For 19 crystals that contain lanthanum, this entry gives Debye temperature and mean nearest-neighbour distance as obtained from SevenNet-0 calculations in SevenNet.

```
crystal              elastic Debye temperature (K)  mean nearest-neighbour distance (Å)
LaAl3Hg (I4mm)                               170.9                                2.788
Ca2LaSiP (P4mm)                              176.2                                2.890
La4TeSO4 (Cmmm)                              216.7                                2.599
Li3LaBiP (P3m1)                              242.9                                2.710
La2CuS4 (I4/mmm)                             272.6                                2.568
LaGdCu2O4 (C2/m)                             274.7                                1.961
La2SnPbO6 (R-3)                              293.7                                2.209
LaScAl4 (Pmma)                               305.2                                2.883
La4SeSO4 (P2/m)                              323.1                                2.541
La2LuAlO6 (Pm)                               337.6                                2.033
SrLa2SnO6 (P2_1/c)                           340.6                                2.196
CaLa2Cu2O6 (I4/mmm)                          370.0                                2.119
LaFe2BiO6 (R3)                               383.0                                2.085
La2YAlO6 (C2/m)                              390.4                                2.067
La2TaSbO8 (Cm)                               404.0                                2.049
LaYAl2O6 (P-3m1)                             460.7                                1.962
La2Ti3MnO10 (I-4m2)                          473.3                                1.998
CsLaGe2O6 (P4/mmm)                           512.2                                2.118
CaLaTiAlO6 (F-43m)                           651.5                                2.065
```

The Debye temperature ranges from 170.9 K for LaAl3Hg to 651.5 K for CaLaTiAlO6. The Debye temperature and the mean nearest-neighbour distance mostly move in opposite directions in this table.

Against the trend, CsLaGe2O6 combines a higher Debye temperature than LaGdCu2O4 (512.2 K versus 274.7 K) with a larger mean nearest-neighbour distance (2.118 Å versus 1.961 Å). A mean Debye temperature of 388.0 K holds for the 14 crystals that contain oxygen. For the remaining crystals it is 233.6 K. Similar Debye temperature does not imply similar mean nearest-neighbour distance: La2CuS4 (272.6 K, 2.568 Å) and LaGdCu2O4 (274.7 K, 1.961 Å) show this.